# Table: minimum direct gap, surface energy, mean nearest-neighbour distance and electron affinity of films that contain antimony

Using VASP at the PBEsol level, we calculated the minimum direct gap, surface energy, mean nearest-neighbour distance and electron affinity of 10 films that contain antimony. The values are listed below.

```
crystal,crystal structure,film,minimum direct gap (eV),surface energy (J/m²),mean nearest-neighbour distance (Å),electron affinity (eV)
Al3SbAs2(100),Imm2,4.1 Å,1.784,0.603,2.44,3.77
Al2SbAs(11-20),P3m1,4.2 Å,1.731,0.540,2.46,3.83
Al2In3SbP4(010),Cm,8.2 Å,1.202,0.651,2.45,4.07
AlInSbP(11-20),R3m,8.4 Å,1.011,0.388,2.50,4.10
Ga3In2SbAs4(11-20),R3m,8.4 Å,0.968,0.530,2.50,3.96
Al3Ga3Sb2As3P(010),Cm,18.4 Å,0.943,0.660,2.45,4.29
Ga4InSb5(11-20),R3m,8.8 Å,0.905,0.501,2.66,4.03
Al4SbAs2P(010),Cm,10.2 Å,0.828,0.731,2.42,4.64
AlBSb2(11-20),R3m,8.0 Å,0.627,0.540,2.36,4.44
Co2SbAsSe2(001),P2_1,11.6 Å,0.228,1.058,2.33,4.63
```

The largest electron affinity here is that of Al4SbAs2P(010), 4.64 eV, and the smallest is found for Al3SbAs2(100), 3.77 eV. Crystals with a larger electron affinity tend to have a smaller minimum direct gap, although the trend is not perfect. Compare Al2In3SbP4(010) with Ga3In2SbAs4(11-20): Al2In3SbP4(010) has the larger electron affinity (4.07 eV against 3.96 eV) but the larger minimum direct gap (1.202 eV against 0.968 eV).